**Computed effective electron mass, electronic permittivity and band gap for crystals that contain germanium**

For 19 crystals that contain germanium, the effective electron mass, electronic permittivity and band gap given below were calculated at the r2SCAN+D3(BJ)-ATM level using the unnamed code. The structures used here are those obtained from an earlier relaxation with r2SCAN.

| crystal | electron mass (mₑ) | electronic relative permittivity | band gap (eV) |
|---|---|---|---|
| BeAg2GeS4 (I-4) | 0.239 | 6.5 | 1.963 |
| Ti2SiGeO8 (Immm) | 0.755 | 5.3 | 1.622 |
| Ge5SnN8 (Pm) | 0.227 | 5.0 | 2.056 |
| Ge2SiN4 (Cc) | 0.304 | 5.0 | 3.170 |
| SiGe4SnN8 (Pm) | 0.270 | 4.9 | 2.411 |
| Si2Ge3SnN8 (Pm) | 0.314 | 4.7 | 2.736 |
| Mg4Si2GeSnN8 (P1) | 0.315 | 4.6 | 3.315 |
| Si3Ge2SnN8 (Pm) | 0.358 | 4.5 | 3.081 |
| Si5GeN8 (I-4) | 0.670 | 4.5 | 4.274 |
| Mg2SiGeN4 (P2_1) | 0.315 | 4.4 | 4.056 |
| Mg2GeSnO6 (C2/m) | 0.291 | 3.7 | 3.182 |
| Sc2SiGeO7 (Cm) | 2.171 | 3.4 | 5.033 |
| ScGaSiGeO7 (P1) | 0.468 | 3.4 | 4.647 |
| Ga2SiGeO7 (Cm) | 0.347 | 3.3 | 3.573 |
| La2SiGeO7 (Cm) | 0.547 | 3.3 | 4.906 |
| SiGeSn2O8 (C2) | 0.476 | 2.8 | 3.375 |
| ZrSi3Ge2O12 (P1) | 0.590 | 2.7 | 5.133 |
| Si2GeSnO8 (P1) | 0.611 | 2.6 | 3.920 |
| Ti2SiGeO8 (C2) | 3.901 | 2.6 | 4.579 |

A higher electronic permittivity is, for the most part, accompanied by a smaller band gap. The tendency does not hold for Sc2SiGeO7 compared with Si2GeSnO8. Although the electronic permittivity of Sc2SiGeO7 is higher, 3.4 as opposed to 2.6, its band gap of 5.033 eV is larger than the 3.920 eV of Si2GeSnO8. The 16 crystals that contain silicon have a mean band gap of 3.739 eV, compared with 2.400 eV for the rest.